# Table of defect formation energy, maximum shift of a host atom, density of states near the Fermi level and outward shift of the neighbours for point defects in crystals that contain niobium

The table lists the defect formation energy, maximum shift of a host atom, density of states near the Fermi level and outward shift of the neighbours of 11 point defects in crystals that contain niobium, calculated with r2SCAN+D3(BJ) in the unnamed code.

```
crystal     crystal structure                                                defect  defect formation energy (eV)  max. shift of a host atom (Å)  DOS within 0.4 eV of the Fermi level (states/eV per atom)  mean outward shift of neighbours (Å)
Nb2W2Se3S5               P3m1      S-on-Se antisite (site 2 of 3), cell of 48 atoms                         -0.60                            0.1                                                       0.34                                 -0.07
NbMoN2                  P-6m2                          Nb vacancy, cell of 47 atoms                          0.58                            0.1                                                       0.45                                  0.08
Nb10Si6C                P-31m     Si-on-Nb antisite (site 1 of 3), cell of 34 atoms                          1.74                            0.1                                                       0.43                                 -0.05
NbCuPd6                P4/mmm  Pd vacancy (next to 4 Nb and 8 Pd), cell of 31 atoms                          1.85                            0.1                                                       0.66                                 -0.06
TiNb2PtS8                P3m1      Pt-on-S antisite (site 2 of 8), cell of 36 atoms                          2.37                            0.1                                                       0.39                                  0.06
Nb3Ag                    P2/m                          Ag vacancy, cell of 31 atoms                          2.54                            0.2                                                       0.83                                 -0.04
Nb2Sn2SeS7               P3m1      S-on-Sn antisite (site 2 of 2), cell of 36 atoms                          2.98                            0.1                                                       0.33                                 -0.11
Nb3AlC2              P6_3/mmc            Nb vacancy (3-fold site), cell of 47 atoms                          4.15                            0.1                                                       0.28                                  0.00
TaNb3VN5                 P3m1            Nb vacancy (site 1 of 3), cell of 39 atoms                          4.17                            0.2                                                       0.21                                  0.06
Nb3CN2                  P-6m2                           N vacancy, cell of 23 atoms                          4.25                            0.0                                                       0.33                                  0.02
NbW2MoS8                 Pmm2       S-on-W antisite (site 1 of 2), cell of 24 atoms                          4.85                            0.2                                                       0.15                                  0.07
```

The highest defect formation energy in the table belongs to the S-on-W antisite in NbW2MoS8, 4.85 eV, the lowest to the S-on-Se antisite in Nb2W2Se3S5, -0.60 eV. A higher defect formation energy tends to go with a lower density of states near the Fermi level. One exception is the Ag vacancy in Nb3Ag. Its defect formation energy is higher than that of the S-on-Se antisite in Nb2W2Se3S5, 2.54 eV against -0.60 eV, but its density of states near the Fermi level is higher, 0.83 states/eV per atom against 0.34 states/eV per atom.

All defects are neutral. Their energies assume that atoms are exchanged with the pure elements.